A comparison of elastic constant C44, elastic constant C12 and mean nearest-neighbour distance among crystals that contain iridium

The following table summarises calculated elastic constant C44, elastic constant C12 and mean nearest-neighbour distance for 7 crystals that contain iridium, obtained with r2SCAN in VASP.

```
crystal      structure  C44 (GPa)  C12 (GPa)  mean nearest-neighbour distance (Å)
IrO2            rutile        113        279                                1.968
IrO2              Pa-3        171        239                                2.006
Co3IrSi4            R3        107        174                                2.323
PtIrSi    half-Heusler         67        144                                2.444
VIr             P4/mmm        154        142                                2.661
IrSn2         fluorite         34        104                                2.760
IrPb         NiAs type         82        110                                2.782
```

Among all entries, the largest mean nearest-neighbour distance is found for IrPb and the smallest mean nearest-neighbour distance for IrO2 (rutile), with values of 2.782 Å and 1.968 Å respectively. The mean nearest-neighbour distance and the elastic constant C12 broadly move in opposite directions. Where the mean nearest-neighbour distance is larger, the elastic constant C12 is usually lower. A counterexample is provided by IrPb, whose mean nearest-neighbour distance of 2.782 Å is larger than the 2.760 Å of IrSn2, while its elastic constant C12 of 110 GPa is higher than that of IrSn2, which is 104 GPa.